The table below lists the mean nearest-neighbour distance and net spin moment per atom of 8 films with (10-11) faces. I calculated all values with PBEsol in the unnamed code.

| crystal | crystal structure | film | mean nearest-neighbour distance (Å) | net moment per atom (μB) |
|---|---|---|---|---|
| Gd2SeO2(10-11) | P-3m1 | 12.0 Å | 2.337 | 2.80 |
| FeSn(10-11) | – | 8 Å, Sn at the surface | 2.538 | 1.05 |
| Fe4GeSn3(10-11) | – | 8 Å, Ge at the surface | 2.485 | 1.03 |
| InFe4Sn3(10-11) | – | 8 Å, In at the surface | 2.542 | 1.03 |
| CoRh(10-11) | R-3m | 6.7 Å | 2.456 | 0.96 |
| LiFe6Ge4(10-11) | R-3m | 8.4 Å | 2.394 | 0.86 |
| Ba2Sr6Eu(10-11) | – | 10 Å, Eu at the surface | 3.974 | 0.83 |
| Fe2O3(10-11) | R-3c | 5.8 Å | 1.805 | 0.79 |

No crystal in the table has a net spin moment per atom above that of Gd2SeO2(10-11) (2.80 μB) or below that of Fe2O3(10-11) (0.79 μB). The mean nearest-neighbour distance and net spin moment per atom columns show no clear relation to each other. Among the 5 crystals that contain iron, the net spin moment per atom averages 0.95 μB. The remaining crystals average 1.53 μB.